Here we collect the densities of states near the Fermi level of 13 crystals that contain silicon. The values come from calculations with BLYP, run in SIESTA. A separate relaxation with PBEsol gave the crystal structures used here. The formula alone gives the mean atomic mass. No calculation is needed for it.

```
crystal      structure  mean atomic mass (u)  DOS within 0.2 eV of the Fermi level (states/eV per atom)
YNi2Si2         I4/mmm                  52.5                                                      0.595
Pd2Pt2SiGe       P-6m2                 117.3                                                      0.556
Pd2SiGe           P2_1                  78.4                                                      0.286
CoNiSi4         P4/mmm                  38.3                                                      0.187
PtSi              Pnma                 111.6                                                      0.223
ZrSi              Pnma                  59.7                                                      0.269
Pd2Ir2SiGe       P-6m2                 116.3                                                      0.512
TiSi              Pnma                  38.0                                                      0.304
Ni2Pd2Si3Ge         Pm                  60.9                                                      0.321
TiTaSi4           Amm2                  56.9                                                      0.421
Ta2NbSi6          C222                  69.3                                                      0.367
YCo2Si2         I4/mmm                  52.6                                                      0.566
YPd2Si2         I4/mmm                  71.6                                                      0.458
```

The density of states near the Fermi level ranges from 0.187 states/eV per atom for CoNiSi4 to 0.595 states/eV per atom for YNi2Si2. The density of states near the Fermi level and the mean atomic mass appear unrelated in this table.